Data on band gaps for crystals that contain oxygen

Listed below are 10 crystals that contain oxygen with their band gaps, as obtained from G0W0@PBE calculations in ABINIT 10.8.3. The calculations used structures previously relaxed with PBE+D3(BJ). The mean atomic mass follows directly from the formula of each crystal and is not a result of the calculations.

| crystal | structure | mean atomic mass (u) | band gap (eV) |
|---|---|---|---|
| PtO2 | CdI2 type | 75.69 | 2.51 |
| ZnO | rock salt | 40.69 | 1.95 |
| ZrO2 | CdI2 type | 41.07 | 5.58 |
| MgH2O2 | P-3m1 | 11.66 | 7.43 |
| CdH2O2 | P3m1 | 29.28 | 2.76 |
| YIO | P4/nmm | 77.27 | 5.03 |
| HgO | P3_221 | 108.29 | 2.23 |
| ZnO | wurtzite | 40.69 | 1.81 |
| ZnSnO2 | P4mm | 54.02 | 2.34 |
| BiIO | P4/nmm | 117.29 | 2.46 |

A relation between band gap and mean atomic mass cannot be made out from these values. Across the table, the band gap ranges from 1.81 eV for ZnO (wurtzite) to 7.43 eV for MgH2O2.